Crystals that contain silver, computed density and elastic constant C13

For 9 crystals that contain silver, density and elastic constant C13 were calculated with PBEsol, using VASP. The results are tabulated below.

```
crystal	structure	density (g/cm³)	C13 (GPa)
Li3AgH4F8	R-3m	2.989	32.30
InAgSe2	P3m1	5.730	36.27
AgBiPI	R3m	7.665	45.21
BeAg2SnSe4	I-42m	5.745	52.16
LiAgSnN2	P-4m2	6.310	56.12
LiAgGeN2	P-4m2	6.037	70.10
GaAgO2	P6_3/mmc	7.293	84.02
CoAg	WC type	10.063	87.97
ZrAg	P4/nmm	8.534	100.32
```

As a rule, the elastic constant C13 is higher in crystals whose density is higher. Compare AgBiPI and LiAgGeN2: density is 7.665 g/cm³ and 6.037 g/cm³, elastic constant C13 is 45.21 GPa and 70.10 GPa. So AgBiPI has the higher density but the lower elastic constant C13. Elastic constant C13 is highest for ZrAg, at 100.32 GPa, and lowest for Li3AgH4F8, at 32.30 GPa.